I used CP2K 2026.2 with PBE to calculate the distance to the site's neighbours and density of states near the Fermi level of 11 point defects in crystals that contain silicon. The table collects the results.

```
crystal      crystal structure                                                                defect  mean distance to neighbours (Å)  DOS within 0.4 eV of the Fermi level (states/eV per atom)
Si3C                      C2/m                                                               12.5% B                            1.693                                                       0.09
Si2GeC                  P6_3mc                                             N-doped, cell of 32 atoms                            2.081                                                       0.20
Si3Ge2C                   Imm2                     16.7% Ga, +1.6% biaxial strain in the (001) plane                            2.249                                                       0.20
SiGe4C5                     Cm                                            Bi-doped, cell of 30 atoms                            2.316                                                       0.10
Si2C                     P-3m1                                            As-doped, cell of 24 atoms                            2.356                                                       0.21
Si7Ge                       R3  As-doped, −1.5% biaxial strain in the (0001) plane, cell of 32 atoms                            2.454                                                       0.19
Ta5Si3                  I4/mcm                                                                10% Nb                            2.567                                                       0.38
Si3Ge2Sn2C3                R3m                                                                25% In                            2.592                                                       0.11
CoNi4Si10               I4/mmm                                                                 5% As                            2.612                                                       0.28
WSi2                    I4/mmm                                                              11.1% Ti                            2.628                                                       0.21
TiSi                      Pnma                                                                25% Ge                            2.628                                                       0.43
```

The distance to the site's neighbours tends to grow with the density of states near the Fermi level, with some exceptions. One deviation concerns As-doped Si2C and Si3Ge2Sn2C3 with 25% In: with 0.21 states/eV per atom against 0.11 states/eV per atom, As-doped Si2C has the higher density of states near the Fermi level, yet its distance to the site's neighbours, 2.356 Å, is smaller than the 2.592 Å of Si3Ge2Sn2C3 with 25% In. The tendency likewise fails for Ta5Si3 with 10% Nb and WSi2 with 11.1% Ti. With 0.38 states/eV per atom, Ta5Si3 with 10% Nb has the higher density of states near the Fermi level of the two (WSi2 with 11.1% Ti: 0.21 states/eV per atom), and still its distance to the site's neighbours of 2.567 Å is smaller than the 2.628 Å of WSi2 with 11.1% Ti.